# Crystals of space group Pmm2: Fermi velocity and density of states near the Fermi level

The calculations used LDA (VWN) as implemented in FLEUR. They were carried out for 8 crystals of space group Pmm2. The table gives the resulting Fermi velocity and density of states near the Fermi level. Structures were not relaxed in this step. They had been relaxed beforehand with PBEsol. Mean atomic masses come from the formulas alone. No calculation was needed for them.

| crystal | mean Fermi velocity (×10⁵ m/s) | mean atomic mass (u) | DOS within 0.2 eV of the Fermi level (states/eV per atom) |
|---|---|---|---|
| MgCrPBr | 2.79 | 46.79 | 0.405 |
| WMoN2 | 5.59 | 76.95 | 0.512 |
| FeCo2Pd | 2.55 | 70.03 | 0.961 |
| CrMoN2 | 3.59 | 43.99 | 0.610 |
| NbMoN2 | 4.60 | 54.22 | 0.388 |
| LuZrHf2 | 2.84 | 155.79 | 0.785 |
| FeCo2Ni | 2.38 | 58.10 | 1.063 |
| FeCo2Pt | 2.52 | 92.20 | 0.978 |

The table shows a tendency. A higher Fermi velocity usually comes with a lower density of states near the Fermi level. CrMoN2 and MgCrPBr go against this tendency. CrMoN2 has the higher Fermi velocity, 3.59 ×10⁵ m/s against 2.79 ×10⁵ m/s. Yet its density of states near the Fermi level is higher, 0.610 states/eV per atom against 0.405 states/eV per atom. A similar Fermi velocity does not imply a similar density of states near the Fermi level. MgCrPBr has 2.79 ×10⁵ m/s and LuZrHf2 has 2.84 ×10⁵ m/s. The densities of states near the Fermi level are 0.405 states/eV per atom and 0.785 states/eV per atom.